## Table of band gaps for crystals of space group Fm-3m

This table collects the band gaps of 17 crystals of space group Fm-3m. The values come from rSCAN calculations carried out in VASP. All structures had been relaxed with PBE before these calculations. Mean atomic mass is determined by the formula and was not calculated.

| crystal | band gap (eV) | mean atomic mass (u) |
|---|---|---|
| TaAg3 | 0.000 | 126 |
| Tl3SbCl6 | 1.619 | 95 |
| Cs2CuAsBr6 | 0.405 | 88 |
| BaSrHf2O6 | 4.168 | 68 |
| Cs2LiLuCl6 | 5.886 | 66 |
| Cs2LiLaCl6 | 5.121 | 62 |
| Cs2CuAsCl6 | 0.723 | 62 |
| Cs2LiInCl6 | 3.318 | 60 |
| Cs2LiYCl6 | 5.465 | 57 |
| Ba2TiSnO6 | 3.127 | 54 |
| Ba2TiMoO6 | 0.000 | 51 |
| Ba2ZrTiO6 | 2.646 | 51 |
| RbKCd2F6 | 3.785 | 46 |
| Sr2AlSbO6 | 2.450 | 42 |
| BaSrTi2O6 | 2.104 | 42 |
| RbKCu2F6 | 0.000 | 37 |
| RbKCo2F6 | 0.000 | 36 |

Sorting by mean atomic mass gives no consistent order in band gap. Averaged over the 4 crystals that contain lithium, the band gap is 4.947 eV. The remaining crystals average 1.617 eV.